Elastic constant C11, volume per atom and elastic constant C33, computed for crystals that contain aluminium

Below you'll find the elastic constant C11, volume per atom and elastic constant C33 of 8 crystals that contain aluminium. Everything was calculated in UPET 0.3.1 at the PET-OMat-S level.

```
crystal            C11 (GPa)  volume per atom (Å³)  C33 (GPa)
ZnAlGa (R-3m)          81.35                  18.5      83.99
Sc2AlSb3 (P-6m2)       76.77                  25.5      77.17
Al5Cd2 (I4/mmm)        89.54                  18.6      92.51
Al2GaAs3 (I-4m2)      124.06                  23.6     100.57
Ti3Al2Mo3 (R32)       229.37                  15.8     217.89
Al2Au (CdI2 type)     116.73                  17.1     238.45
Sc2Al2Sn (P4/mbm)      97.57                  20.8     124.26
Al2InBAs4 (P3m1)      104.43                  22.5     156.03
```

Ti3Al2Mo3 has the highest elastic constant C11 here, 229.37 GPa. At the other end is Sc2AlSb3, with 76.77 GPa. Roughly speaking, crystals with a higher elastic constant C33 tend to have a higher elastic constant C11 too. One exception is Al2InBAs4 against Al2GaAs3: Al2InBAs4 has the higher elastic constant C33 (156.03 GPa versus 100.57 GPa), but its elastic constant C11 is lower, 104.43 GPa versus 124.06 GPa.